For 11 films that contain gallium, the ionisation energy, mean nearest-neighbour distance and band gap were calculated with r2SCAN in VASP, and the results are collected in the table.

```
crystal	crystal structure	film	ionisation energy (eV)	mean nearest-neighbour distance (Å)	band gap (eV)
GaB2N3(100)	Imm2	5.4 Å	6.03	1.5573	2.741
GaInP2(11-20)	R3m	4.0 Å	5.75	2.3405	2.178
AlGa2As2P(010)	Imm2	4.0 Å	5.64	2.3417	2.038
GaInAs2(100)	Pmn2_1	8.3 Å	5.38	2.4794	1.603
Al2GaAsP2(11-20)	P3m1	7.8 Å	5.76	2.3471	1.593
AlGa2As3(010)	Cmc2_1	10.4 Å	5.27	2.4173	1.509
GaAlAs2(100)	Pmn2_1	8.0 Å	5.45	2.4317	1.413
AlGa2Sb2As(100)	Imm2	4.3 Å	5.11	2.5120	1.074
Al3GaInP5(11-20)	R3m	5.9 Å	5.73	2.3522	0.811
AlGa4As4P(100)	Imm2	6.0 Å	5.42	2.4024	0.590
GaIn2Sb2As(11-20)	P3m1	6.6 Å	4.91	2.6498	0.475
```

The ionisation energy ranges from 4.91 eV for GaIn2Sb2As(11-20) to 6.03 eV for GaB2N3(100). The ionisation energy and the mean nearest-neighbour distance broadly move in opposite directions: where the ionisation energy is higher, the mean nearest-neighbour distance is mostly smaller. GaInAs2(100) and AlGa2As3(010) go against this tendency. The ionisation energy of GaInAs2(100) is higher (5.38 eV against 5.27 eV), while its mean nearest-neighbour distance is larger: 2.4794 Å against 2.4173 Å. A mean ionisation energy of 5.37 eV is found for the 8 crystals that contain arsenic, against 5.84 eV for all other entries.